For 9 crystals that contain ruthenium we give the density of states near the Fermi level, volume per atom and net spin moment per atom. All values were computed with AM05 using VASP 6.6.1. Calculations of this kind do not show whether all of these crystals can be made, and some exist only on paper.

\begin{tabular}{lrrrr}
\hline
crystal & structure & DOS within 0.2 eV of the Fermi level (states/eV per atom) & volume per atom (Å³) & net moment per atom (μB) \\
\hline
FeRu & R-3m & 1.360 & 11.9 & 0.7 \\
Mn2CoRuGe2 & P-6m2 & 0.719 & 12.5 & 0.9 \\
TaNbCoRu5 & Pmm2 & 1.100 & 13.8 & 0.0 \\
Ru3Pb2Se2 & R-3m & 1.064 & 18.9 & 0.1 \\
CoNi2Ru & F-43m & 1.756 & 11.3 & 0.9 \\
FeRu & CsCl type & 1.315 & 12.3 & 1.4 \\
FeRu & P4/nmm & 1.056 & 12.0 & 1.1 \\
CoNiPtRu3 & P4mm & 1.354 & 12.6 & 0.2 \\
Ru2Si & P6\_3/mmc & 1.315 & 12.9 & 0.0 \\
\hline
\end{tabular}

On the whole, the net spin moment per atom is smaller where the volume per atom is larger. FeRu (CsCl type) and CoNi2Ru go against this: FeRu (CsCl type) has the larger volume per atom (12.3 Å³ against 11.3 Å³), yet its net spin moment per atom is larger (1.4 μB against 0.9 μB).

With almost equal volumes per atom, 12.5 Å³ for Mn2CoRuGe2 and 12.6 Å³ for CoNiPtRu3, the two still differ clearly in net spin moment per atom (0.9 μB, 0.2 μB). Crystals that contain iron (3 of them) have an average net spin moment per atom of 1.1 μB, and the others one of 0.4 μB.